The lattice parameter a and Drude plasma energy of selected crystals of space group Pm-3m, as calculated

For 6 crystals of space group Pm-3m, we report the lattice parameter a and Drude plasma energy as obtained from calculations with PBEsol, run in the unnamed code.

```
crystal,a (Å),Drude plasma energy (eV)
Hf4O,4.4503,4.81
Sc3InB,4.6359,2.60
CdNi3P,4.1298,3.64
Ca3SiN,4.7432,2.85
La4O,5.0996,5.02
Ca3SnN,4.8422,2.98
```

There is no evident connection between the lattice parameter a and the Drude plasma energy of the crystals listed here. Among the crystals listed, the highest Drude plasma energy belongs to La4O (5.02 eV) and the lowest Drude plasma energy to Sc3InB (2.60 eV).